**Calculated density of states near the Fermi level, work function and mean nearest-neighbour distance of films with (111) faces**

For 9 films with (111) faces, we calculated density of states near the Fermi level, work function and mean nearest-neighbour distance with LDA in SIESTA 5.4.2. The results are in the table.

```
crystal         crystal structure                     film  DOS within 0.2 eV of the Fermi level (states/eV per atom)  work function (eV)  mean nearest-neighbour distance (Å)
ZrIr3(111)             Cu3Au type                    9.2 Å                                                      1.054               4.757                               2.7001
Ni2Cu3(111)                     –  10 Å, Ni at the surface                                                      0.999               5.329                               2.4328
Nb2Zn3Ag3(111)                  –   9 Å, Ag at the surface                                                      0.817               4.610                               2.7139
Ti2Al3Rh3(111)                  –   9 Å, Rh at the surface                                                      0.775               4.380                               2.5396
Nb2Zn3Cd3(111)                  –   9 Å, Cd at the surface                                                      0.724               4.449                               2.6676
Nb2Zn3Ir3(111)                  –   9 Å, Ir at the surface                                                      0.703               5.159                               2.6025
NbZn3(111)                      –   9 Å, Zn at the surface                                                      0.702               4.013                               2.6061
TiAl3(111)                      –   9 Å, Al at the surface                                                      0.426               4.361                               2.7012
In2Cu3(111)                     –  10 Å, In at the surface                                                      0.284               3.272                               2.5005
```

In most cases, the crystal with the larger work function also has the higher density of states near the Fermi level. Compare Nb2Zn3Ir3(111) and Nb2Zn3Ag3(111). Nb2Zn3Ir3(111) has a larger work function (5.159 eV, against 4.610 eV for Nb2Zn3Ag3(111)), but a lower density of states near the Fermi level (0.703 states/eV per atom, against 0.817 states/eV per atom). In density of states near the Fermi level, In2Cu3(111) sits at the bottom with 0.284 states/eV per atom. ZrIr3(111) sits at the top with 1.054 states/eV per atom. Ti2Al3Rh3(111) and TiAl3(111) match closely in work function, at 4.380 eV and 4.361 eV. In density of states near the Fermi level they differ clearly, at 0.775 states/eV per atom and 0.426 states/eV per atom.